The values in the table were not taken from experiment but calculated with PBE in GPAW: they gave the formation energy and lattice parameter b of 8 crystals of space group P2/m that contain antimony. We obtained the mean atomic mass from the formula of each crystal, not from the calculations.

```
crystal      mean atomic mass (u)  formation energy (eV/atom)   b (Å)
CsK3Hg4Sb4                  128.3                      −0.382  4.9096
BaMgCd4Sb4                  109.8                      −0.320  4.7554
GeBiSbTe4                   130.5                       0.005  4.3302
CuAu3Sn2Sb2                 141.9                      −0.093  4.3474
BaCaCd4Sb4                  111.4                      −0.501  4.7976
BaSrCd4Sb4                  116.2                      −0.532  4.8275
CuAu3Sb4                    142.7                      −0.026  4.3907
CsK3Cd4Sb4                   98.9                      −0.399  4.8623
```

When the crystals were compared by lattice parameter b and by formation energy, a larger lattice parameter b was mostly matched by a lower formation energy. This did not hold for CsK3Hg4Sb4 and BaCaCd4Sb4. Although the lattice parameter b was larger for CsK3Hg4Sb4 (4.9096 Å) than for BaCaCd4Sb4 (4.7976 Å), the formation energy of CsK3Hg4Sb4 (−0.382 eV/atom) was higher than that of BaCaCd4Sb4 (−0.501 eV/atom). The largest lattice parameter b in the table belonged to CsK3Hg4Sb4, at 4.9096 Å, while GeBiSbTe4 had the smallest lattice parameter b, at 4.3302 Å. Calculations of this kind did not show whether all of these crystals can be made, and some of them exist only on paper.